The table below lists the Debye temperature, elastic constant C11 and mean nearest-neighbour distance of 8 crystals of four elements, all calculated with PBE+D3(BJ) in VASP 6.6.1.

\begin{tabular}{lrrr}
\hline
crystal & elastic Debye temperature (K) & C11 (GPa) & mean nearest-neighbour distance (Å) \\
\hline
CaMgHN (I4\_1md) & 672.6 & 184 & 2.20 \\
Cs2NaGaF6 (Fm-3m) & 264.4 & 57 & 2.23 \\
BeCdSeS (P3m1) & 280.9 & 84 & 2.28 \\
Cs2GaTlF6 (Fm-3m) & 194.2 & 68 & 2.28 \\
YBiS2O (P4/nmm) & 279.5 & 154 & 2.46 \\
AsPTe2Se (R3m) & 257.0 & 116 & 2.74 \\
HgPb2TeS2 (P3m1) & 105.8 & 64 & 2.76 \\
BiPTe2S (R3m) & 215.1 & 89 & 2.81 \\
\hline
\end{tabular}

The highest Debye temperature in the table belongs to CaMgHN (672.6 K). The lowest Debye temperature belongs to HgPb2TeS2 (105.8 K). On the whole, mean nearest-neighbour distance and Debye temperature pull in opposite directions here: where the mean nearest-neighbour distance is larger, the Debye temperature is usually lower. Counterexample: AsPTe2Se, mean nearest-neighbour distance 2.74 Å, Debye temperature 257.0 K, against Cs2GaTlF6, mean nearest-neighbour distance 2.28 Å, Debye temperature 194.2 K. The mean nearest-neighbour distance is larger for AsPTe2Se, the Debye temperature higher. A mean Debye temperature of 192.6 K applies to the 3 crystals that contain tellurium, against 338.3 K for all other entries.